The table brings together 8 films with (10-10) faces that contain sulfur and their minimum direct gap, ionisation energy and electron affinity, every figure the result of a calculation with HSE06@PBE, run in GPAW 26.7.0. The structures used here come from an earlier relaxation with r2SCAN, a different method from the one used for the values.

```
crystal         crystal structure    film  minimum direct gap (eV)  ionisation energy (eV)  electron affinity (eV)
BeS(10-10)               wurtzite   8.9 Å                    5.339                    7.05                     2.4
ZnS(10-10)               wurtzite  13.1 Å                    3.421                    6.79                     3.4
CdPbSeS(10-10)             P6_3mc   3.6 Å                    2.430                    5.59                     3.5
ZnPbSeS(10-10)             P6_3mc   3.4 Å                    2.409                    5.77                     3.6
Cd2SeS(10-10)              P6_3mc   7.3 Å                    1.881                    6.28                     4.4
Mg3Se2S(10-10)              P-3m1   6.6 Å                    1.783                    4.88                     3.1
CdS(10-10)              NiAs type   6.6 Å                    1.554                    6.21                     4.7
KBiS2(10-10)                 R-3m   7.2 Å                    1.055                    5.10                     4.0
```

No crystal in the table has an electron affinity above that of CdS(10-10), which comes to 4.7 eV, and none falls below that of BeS(10-10), at 2.4 eV. On the whole, crystals with a larger minimum direct gap have a smaller electron affinity, though the rule is not strict. The trend is not without exceptions. The minimum direct gap of CdPbSeS(10-10) is larger than that of Mg3Se2S(10-10), 2.430 eV compared with 1.783 eV, but the electron affinity of CdPbSeS(10-10) is larger: 3.5 eV against 3.1 eV. Among the 3 crystals that contain cadmium, the mean electron affinity comes to 4.2 eV, whereas the other crystals average 3.3 eV.